The table lists the entropy at 298 K, Grüneisen parameter and lattice parameter a of 13 crystals with the Heusler structure, which we calculate with PBEsol in VASP.

| crystal | entropy at 298 K (J/(K·mol of atoms)) | Grüneisen parameter at 300 K | a (Å) |
|---|---|---|---|
| LiAlAu2 | 36.3 | 2.38 | 6.20 |
| ScInCu2 | 36.6 | 1.95 | 6.32 |
| Y2ZnCu | 43.3 | 1.43 | 6.95 |
| MgAlAg2 | 37.1 | 2.32 | 6.42 |
| MgNi2Sb | 35.9 | 2.79 | 6.10 |
| MgCdAg2 | 42.4 | 2.40 | 6.59 |
| YAg2Sn | 46.7 | 2.32 | 6.91 |
| TiGaCu2 | 33.7 | 1.95 | 5.94 |
| LiGa2Ru | 31.1 | 1.75 | 5.98 |
| ZrInNi2 | 36.7 | 2.08 | 6.23 |
| ScInAu2 | 46.6 | 2.48 | 6.69 |
| VInFe2 | 28.3 | 2.08 | 5.89 |
| HfInCu2 | 38.9 | 1.95 | 6.31 |

Y2ZnCu has the largest lattice parameter a in the table (6.95 Å), and VInFe2 has the smallest lattice parameter a (5.89 Å). Crystals with a higher entropy at 298 K tend to have a larger lattice parameter a as well, although the trend is not strict.

Compared with Y2ZnCu, YAg2Sn has a higher entropy at 298 K (46.7 J/(K·mol of atoms) against 43.3 J/(K·mol of atoms)) but a smaller lattice parameter a (6.91 Å against 6.95 Å), contrary to the trend. Crystals that contain silver, 3 in number, reach a mean lattice parameter a of 6.64 Å, while the others reach 6.26 Å.